For 10 films with (0001) faces, the table gives the density of states near the Fermi level and work function as calculated with r2SCAN in GPAW. The structures used here are those relaxed with PBE.

```
crystal       crystal structure                    film  DOS within 0.2 eV of the Fermi level (states/eV per atom)  work function (eV)
Ga3Ni2(0001)              P-3m1                  14.8 Å                                                      0.246                4.62
Ag(0001)               P6_3/mmc                  16.9 Å                                                      0.280                4.36
AgAu2(0001)                   –  7 Å, Au at the surface                                                      0.285                4.92
Cu2Ag(0001)                   –  7 Å, Cu at the surface                                                      0.342                4.51
Cu(0001)                    hcp                   8.4 Å                                                      0.353                4.80
Tl(0001)                    hcp                  13.9 Å                                                      0.496                3.50
TaSi2(0001)              P6_422                   8.8 Å                                                      0.699                4.20
NbSi2(0001)              P6_222                  11.0 Å                                                      0.722                4.06
NbGe2(0001)              P6_222                   6.8 Å                                                      0.951                4.31
LaY2(0001)                    –   9 Å, Y at the surface                                                      2.443                3.34
```

The density of states near the Fermi level ranges from 0.246 states/eV per atom for Ga3Ni2(0001) to 2.443 states/eV per atom for LaY2(0001). The work function tends to fall as the density of states near the Fermi level rises.

Cu(0001) and Ag(0001) run against this tendency. Cu(0001) has the higher density of states near the Fermi level, 0.353 states/eV per atom against 0.280 states/eV per atom, but its work function, 4.80 eV, is larger than the 4.36 eV of Ag(0001). Likewise, NbGe2(0001) has a higher density of states near the Fermi level than Tl(0001) (0.951 states/eV per atom vs. 0.496 states/eV per atom) and nevertheless a larger work function (4.31 eV vs. 3.50 eV).